Computed densities of states near the Fermi level, crystals of two elements

We calculate the densities of states near the Fermi level of 19 crystals of two elements with HSE06, using the unnamed code, and collect the results in the table below. A relaxation with r2SCAN provides the crystal structures for these calculations. The mean atomic mass needs no calculation, since the formula fixes it.

| crystal | DOS within 0.2 eV of the Fermi level (states/eV per atom) | mean atomic mass (u) |
|---|---|---|
| HfTe (NiAs type) | 0.265 | 153.0 |
| CuRu5 (P-6m2) | 0.676 | 94.8 |
| Nb8Ru (I4/mmm) | 0.812 | 93.8 |
| Ta7Ir (Pm-3) | 0.617 | 182.4 |
| Nb4Sn3 (I4/mmm) | 0.453 | 104.0 |
| Ni2Cu7 (P-31m) | 0.325 | 62.5 |
| NbN (NiAs type) | 0.140 | 53.5 |
| Ti7Ir (Pm-3) | 1.395 | 65.9 |
| AlAu5 (P-62m) | 0.246 | 168.6 |
| GaCo (CsCl type) | 0.272 | 64.3 |
| V2In (I4/mmm) | 0.447 | 72.2 |
| AlAg5 (P-62m) | 0.229 | 94.4 |
| Ti6O (P-31m) | 0.460 | 43.3 |
| Hf3Si2 (P4/mbm) | 0.481 | 118.3 |
| RuO3 (P6_322) | 0.266 | 37.3 |
| Au3Sn (P6_3/mmc) | 0.280 | 177.4 |
| Ir3Si2 (P-3m1) | 0.177 | 126.6 |
| ZrTi5 (P-62m) | 0.640 | 55.1 |
| ZrTe (NiAs type) | 0.308 | 109.4 |

Ti7Ir shows the highest density of states near the Fermi level in the table, at 1.395 states/eV per atom, while NbN has the lowest, at 0.140 states/eV per atom. In this table, density of states near the Fermi level and mean atomic mass show no clear relation. Compare HfTe and RuO3: almost equal in density of states near the Fermi level (0.265 states/eV per atom, 0.266 states/eV per atom), they part clearly in mean atomic mass (153.0 u, 37.3 u). A mean density of states near the Fermi level of 0.832 states/eV per atom holds for the 3 crystals that contain titanium, against 0.375 states/eV per atom for the remaining ones.